Calculated electron affinity and band gap for sheets that contain sulfur

This report covers 10 sheets that contain sulfur. Their electron affinity and band gap were obtained from HSE06 calculations carried out with VASP. The crystal structures were relaxed beforehand with PBEsol, a different method from the one used for these values.

```
crystal      electron affinity (eV)  band gap (eV)
Ge3Sn3Se8S4                     5.3          1.000
GeSnS4                          5.2          1.864
ZrPtSn2S8                       5.2          1.868
Zr2SeS3                         5.1          1.477
Zr4Se3S5                        5.0          1.409
Zr2Hf2Se3S5                     5.0          1.331
HfS3                            4.6          1.937
WMo2S6                          4.0          2.230
WMo3S8                          3.9          2.311
Mo3Se2S4                        3.8          2.274
```

The electron affinity spans the range from 3.8 eV for Mo3Se2S4 to 5.3 eV for Ge3Sn3Se8S4. A smaller band gap is usually found in the crystals with a larger electron affinity, although not in every case. Compare GeSnS4 with Zr2Hf2Se3S5. Although GeSnS4 has a larger electron affinity (5.2 eV versus 5.0 eV), its band gap is larger (1.864 eV versus 1.331 eV). Another exception appears when ZrPtSn2S8 is compared with Zr4Se3S5. Although ZrPtSn2S8 has the larger electron affinity of the two (5.2 eV versus 5.0 eV), its band gap of 1.868 eV is larger than the value of 1.409 eV found for Zr4Se3S5. The mean electron affinity is 3.9 eV among the 3 crystals that contain molybdenum and 5.1 eV among the rest.